## Table of work function, density of states near the Fermi level and mean nearest-neighbour distance for films with (110) faces that contain molybdenum

Calculated values of work function, density of states near the Fermi level and mean nearest-neighbour distance are given for 7 films with (110) faces that contain molybdenum. All calculations were carried out in VASP 6.6.1 at the PBEsol level.

| crystal | crystal structure | film | work function (eV) | DOS within 0.2 eV of the Fermi level (states/eV per atom) | mean nearest-neighbour distance (Å) |
|---|---|---|---|---|---|
| TaWMo(110) | – | 9 Å, Ta at the surface | 4.811 | 0.75 | 2.6766 |
| Co3Mo2Si10(110) | – | 10 Å, Mo at the surface | 4.877 | 0.52 | 2.3053 |
| TaMo(110) | CsCl type | 4.5 Å | 4.608 | 1.32 | 2.6416 |
| MoC(110) | zinc blende | 11.5 Å | 4.922 | 0.54 | 1.9824 |
| WMo(110) | CsCl type | 13.3 Å | 4.781 | 0.68 | 2.6711 |
| Zr5Ru3Mo2(110) | – | 11 Å, Mo at the surface | 4.508 | 0.90 | 2.7962 |
| W2Mo3(110) | C2/m | 12.6 Å | 4.442 | 0.80 | 2.6209 |

Crystals with a higher density of states near the Fermi level tend to have a smaller work function. Against this tendency, the work function of TaMo(110) (4.608 eV) is larger than that of W2Mo3(110) (4.442 eV), even though the density of states near the Fermi level of TaMo(110) (1.32 states/eV per atom) is higher than that of W2Mo3(110) (0.80 states/eV per atom). At the upper end of the range of density of states near the Fermi level lies TaMo(110) with 1.32 states/eV per atom. At the lower end lies Co3Mo2Si10(110) with 0.52 states/eV per atom.